Calculated band gap and effective hole mass are given here for 6 crystals of space group P3m1 that contain sulfur. The method is LDA, and the program is FLEUR. These calculations start from structures relaxed with rev-vdW-DF2. The column of mean atomic mass needs no calculation. The formula fixes it.

<table>
<tr><th>crystal</th><th>band gap (eV)</th><th>hole mass (mₑ)</th><th>mean atomic mass (u)</th></tr>
<tr><td>WMoSe3S</td><td>0.8</td><td>0.93</td><td>91</td></tr>
<tr><td>ScGe2SbS5</td><td>0.7</td><td>0.48</td><td>52</td></tr>
<tr><td>PtSnS4</td><td>0.6</td><td>1.04</td><td>74</td></tr>
<tr><td>HfSn2SeS5</td><td>0.5</td><td>0.54</td><td>73</td></tr>
<tr><td>GeBi3SbS7</td><td>0.4</td><td>0.41</td><td>87</td></tr>
<tr><td>GeBiSb3S7</td><td>0.3</td><td>0.36</td><td>73</td></tr>
</table>

The band gap ranges from 0.3 eV for GeBiSb3S7 to 0.8 eV for WMoSe3S. Crystals with a larger band gap mostly have a larger effective hole mass as well. The rule has exceptions. Compare WMoSe3S with PtSnS4. The band gap of WMoSe3S is larger: 0.8 eV against 0.6 eV. The effective hole mass of WMoSe3S is smaller: 0.93 mₑ against 1.04 mₑ.